Minimum direct gap and formation energy for a set of crystals of four elements

For this exercise I calculated the minimum direct gap and formation energy of 9 crystals of four elements with LDA, running GPAW 26.7.0, and collected the results in the table below. Only the mean atomic mass is not a calculated result here. The formula determines it.

| crystal | structure | minimum direct gap (eV) | formation energy (eV/atom) | mean atomic mass (u) |
|---|---|---|---|---|
| La2LuNbO7 | Ama2 | 3.0 | -3.665 | 59.79 |
| Ba2HfSi2O8 | P4bm | 4.4 | -3.363 | 49.02 |
| Zr2SiGeO8 | C2/m | 1.3 | -3.042 | 34.26 |
| Cs2TlBiF6 | Fm-3m | 2.3 | -2.560 | 79.32 |
| ZrTiGe2O6 | Fm-3m | 1.7 | -2.333 | 38.03 |
| SiGePb2O8 | C2/m | 0.3 | -1.713 | 53.59 |
| ScAlGa2S6 | R3 | 1.0 | -1.126 | 40.37 |
| ScGaCu2S4 | I-42m | 1.1 | -0.974 | 46.25 |
| Zn4Si3GeSb8 | P-4 | 0.3 | 0.038 | 87.03 |

Of all entries, Zn4Si3GeSb8 has the highest formation energy, at 0.038 eV/atom, and La2LuNbO7 the lowest, at -3.665 eV/atom. I see a tendency for formation energy and minimum direct gap to move in opposite directions, with some exceptions.

Among the exceptions I count ScGaCu2S4 and SiGePb2O8. Here the crystal with the higher formation energy, ScGaCu2S4 (-0.974 eV/atom against -1.713 eV/atom), has the larger minimum direct gap (1.1 eV against 0.3 eV). The 5 crystals that contain oxygen have a mean formation energy of -2.823 eV/atom. For the others the mean is -1.155 eV/atom.